The volume per atom and density of 21 crystals that contain platinum were calculated with PBE, using VASP, and are given in the table. Mean atomic mass is taken from the formula alone.

```
crystal                     volume per atom (Å³)  density (g/cm³)  mean atomic mass (u)
K2Pt (antifluorite)                        37.69             4.01                 91.09
NaPtCl3 (cubic perovskite)                 24.07             4.47                 64.88
PtP4 (Pm-3m)                               20.46             5.18                 63.80
SrPtB4 (P4/mmm)                            14.41             6.26                 54.32
PtF2 (Pn-3m)                               19.15             6.74                 77.69
Zn3CdPt (Pm-3m)                            23.04             7.26                100.73
PtPbS3 (cubic perovskite)                  21.88             7.57                 99.69
PtSn2Te3 (R-3m)                            29.62             7.62                135.88
PtICl (P-6m2)                              25.59             7.73                119.14
BaPtPbSe3 (P3m1)                           27.50             7.82                129.42
Al2Pt (P4/mbm)                             16.76             8.22                 83.01
ZrPt2Cl3 (P-3m1)                           19.40             8.38                 97.96
Al2Pt (P-6m2)                              15.62             8.82                 83.01
MnPt2 (P-6m2)                              26.27             9.38                148.37
PtSe2 (I4/mmm)                             20.31             9.62                117.67
Pd4Pt (Im-3m)                              20.02            10.30                124.15
PtAs2 (Pa-3)                               18.53            10.30                114.97
AlPt (P2_13)                               14.84            12.42                111.03
Fe2Pt (P6_3/mmc)                           13.56            12.52                102.26
Pt3WTe (P1)                                20.07            14.84                179.34
Pt2B (P6_3/mmc)                            13.04            17.02                133.66
```

A higher density generally goes with a higher mean atomic mass here, though not in every case. One exception: the density of Fe2Pt is higher than that of PtSn2Te3, 12.52 g/cm³ against 7.62 g/cm³, yet its mean atomic mass, 102.26 u, is lower than 135.88 u. PtSn2Te3 is less dense than Fe2Pt despite its heavier atoms. They take up more room: 29.62 Å³ per atom against 13.56 Å³.

Densities from PBE are usually slightly too low, because its volumes are slightly larger than measured.